### Calculated surface energy and mean nearest-neighbour distance for films that contain ruthenium

The table lists surface energy and mean nearest-neighbour distance for 10 films that contain ruthenium. All values were calculated at the PET-OMat-S level with UPET.

\begin{tabular}{lrrrr}
\hline
crystal & crystal structure & film & surface energy (J/m²) & mean nearest-neighbour distance (Å) \\
\hline
TiRuO4(010) & Cmmm & 13.3 Å & 0.493 & 1.9251 \\
RuW(11-20) & R-3m & 6.9 Å & 2.675 & 2.6371 \\
RuRe(10-10) & P-3m1 & 9.5 Å & 2.806 & 2.6500 \\
Ta2CoRu(110) & P4/mmm & 6.4 Å & 2.085 & 2.6175 \\
Co3Ni2Ru(11-20) & P3m1 & 7.6 Å & 2.466 & 2.4093 \\
Al4NiRu(11-20) & R-3m & 6.1 Å & 1.370 & 2.4425 \\
CoRu3(100) & Imm2 & 5.3 Å & 2.946 & 2.4920 \\
TiTaRu2(110) & P4/mmm & 4.3 Å & 2.197 & 2.5847 \\
PtRu(100) & Pmn2\_1 & 8.2 Å & 2.474 & 2.6106 \\
Ni2RuSi6(110) & Immm & 6.3 Å & 1.171 & 2.3334 \\
\hline
\end{tabular}

On the whole, the mean nearest-neighbour distance is larger in crystals whose surface energy is higher. CoRu3(100) breaks the pattern when set beside Ta2CoRu(110). Its surface energy is higher (2.946 J/m² against 2.085 J/m²). Its mean nearest-neighbour distance, however, is smaller (2.4920 Å against 2.6175 Å).